Using GPAW 26.7.0 with PBEsol, I obtained volume per atom, formation energy and maximum atomic spin moment for 6 crystals that contain lead. These are listed in the table. I did not calculate the mean atomic mass. It is taken from the formula of each crystal.

<table>
<tr><th>crystal</th><th>structure</th><th>volume per atom (Å³)</th><th>formation energy (eV/atom)</th><th>mean atomic mass (u)</th><th>max. spin moment of an atom (μB)</th></tr>
<tr><td>TiFe2PbO6</td><td>R3</td><td>11.26</td><td>-1.72</td><td>46.28</td><td>3.63</td></tr>
<tr><td>Ti2MnPbO6</td><td>R3</td><td>11.49</td><td>-2.31</td><td>45.39</td><td>4.28</td></tr>
<tr><td>MnCo3Si3Pb</td><td>R3</td><td>12.59</td><td>-0.19</td><td>65.40</td><td>1.48</td></tr>
<tr><td>ZrRuPb2O6</td><td>Fm-3m</td><td>13.00</td><td>-1.77</td><td>70.27</td><td>1.36</td></tr>
<tr><td>BaFePbBiO6</td><td>F-43m</td><td>13.82</td><td>-1.49</td><td>70.53</td><td>2.46</td></tr>
<tr><td>Fe2PbS3</td><td>Cmcm</td><td>17.50</td><td>-0.41</td><td>69.18</td><td>0.79</td></tr>
</table>

Sorting by volume per atom shows a tendency: the crystals with a larger volume per atom mostly have a higher mean atomic mass. This does not hold for Ti2MnPbO6 and TiFe2PbO6. Although Ti2MnPbO6 has the larger volume per atom (11.49 Å³ against 11.26 Å³), its mean atomic mass of 45.39 u is lower than that of TiFe2PbO6, 46.28 u.